**Crystals that contain antimony: density and volume per atom**

The table below lists the density and volume per atom of 9 crystals that contain antimony, calculated with WC in Quantum ESPRESSO 7.5. The mean atomic mass in the table is not a result of the calculations. It follows directly from the formula.

```
crystal       structure  density (g/cm³)  volume per atom (Å³)  mean atomic mass (u)
KSb2        cubic Laves              5.0                  31.4                 94.21
PbSb          rock salt              8.9                  30.7                164.48
AlInSbAs            R3m              4.9                  28.6                 84.62
SrHfSb2Te2         P4mm              7.7                  27.6                127.47
AlGa3SbAs3         P3m1              5.0                  24.3                 72.83
KSbF6             Fm-3m              2.4                  23.7                 34.36
NaSbF6            Fm-3m              2.8                  18.9                 32.34
SbO               Pm-3m              6.9                  16.6                 68.88
Ga3SbN4           P-43m              6.1                  13.1                 48.37
```

The volume per atom ranges from 13.1 Å³ for Ga3SbN4 to 31.4 Å³ for KSb2. As a rule, a larger volume per atom goes with a higher mean atomic mass in this table, with some exceptions. Compare KSbF6 and SbO: the volume per atom is larger for KSbF6 (23.7 Å³, against 16.6 Å³), but the mean atomic mass is lower (34.36 u, against 68.88 u). The same happens with NaSbF6 and Ga3SbN4. Although NaSbF6 has a larger volume per atom than Ga3SbN4 (18.9 Å³ versus 13.1 Å³), it has a mean atomic mass of 32.34 u, which is lower than the 48.37 u found for Ga3SbN4.

Keep in mind that these calculations say nothing about whether each crystal can actually be made. Some of them are known only on paper.